### Computed density and density of states near the Fermi level for a set of crystals that contain silicon

For 15 crystals that contain silicon, the density and density of states near the Fermi level were calculated with r2SCAN using GPAW 26.7.0, and the results are gathered in the following table. Unlike the other columns, the mean atomic mass is not calculated but simply follows from the formula of each crystal.

```
crystal              mean atomic mass (u)  density (g/cm³)  DOS within 0.2 eV of the Fermi level (states/eV per atom)
Si7C (Amm2)                          26.1             2.47                                                        0.1
TiPt6Si2 (P-6)                      141.6            15.63                                                        0.2
TiNbSi4 (F222)                       42.2             4.89                                                        0.2
HfNiRu2Si4 (Pm)                      69.0             7.93                                                        0.3
TaCoSi2Ge2 (R3m)                     73.6             7.90                                                        0.3
Ta3WSi2Ge2 (Pm)                     116.0            11.96                                                        0.4
Y2AlSi2 (Immm)                       52.2             4.26                                                        0.4
Ti3IrSi4 (Pm)                        56.0             6.47                                                        0.5
Ti4Si3Ge (P2/m)                      43.5             4.87                                                        0.5
Ti3VSi4 (Pm)                         38.4             4.44                                                        0.5
RuMo2Si6 (P-3m1)                     51.3             5.54                                                        0.5
HfNbRu4Si4 (P4/mmm)                  78.8             8.62                                                        0.6
HfTaSiC (R3m)                        99.9            11.25                                                        0.6
MoSiC2 (P-4m2)                       37.0             5.24                                                        0.7
MoSi2 (fluorite)                     50.7             5.08                                                        0.8
```

Within this set, TiPt6Si2 has the highest density, at 15.63 g/cm³, whereas Si7C has the lowest density, at 2.47 g/cm³. In most cases, a crystal whose density is higher than that of another also has the higher mean atomic mass of the two, though some pairs depart from this pattern. The comparison between MoSiC2 and Y2AlSi2 does not fit this picture. The density of MoSiC2 is 5.24 g/cm³, higher than the 4.26 g/cm³ of Y2AlSi2, but the mean atomic mass of MoSiC2 is lower, at 37.0 u compared with 52.2 u. The volume per atom of Y2AlSi2, 20.36 Å³, exceeds that of MoSiC2, 11.74 Å³, by enough to make Y2AlSi2 the less dense crystal, even though its atoms are heavier on average.